# Computed net spin moment per atom and density of crystals of two elements

We computed net spin moment per atom and density with PBEsol in GPAW for 12 crystals of two elements, and the table gives the results.

```
crystal              net moment per atom (μB)  density (g/cm³)
Fe5Co3 (Im-3m)                           2.28             8.50
FeCo (P2/c)                              2.13             8.66
MnIr (CsCl type)                         1.96            15.17
FeAg (P4/mmm)                            1.43             9.51
CrAs (NiAs type)                         1.13             6.86
ZrFe2 (cubic Laves)                      0.98             8.08
CoPb (CsCl type)                         0.48            12.99
CrGa4 (Immm)                             0.37             6.52
VO2 (fluorite)                           0.33             5.27
Ni4N (Pm-3m)                             0.29             8.30
CoGe (R-3m)                              0.12             8.86
FeW (Cmmm)                               0.00            14.84
```

In this table, the density and the net spin moment per atom show no clear relation to each other.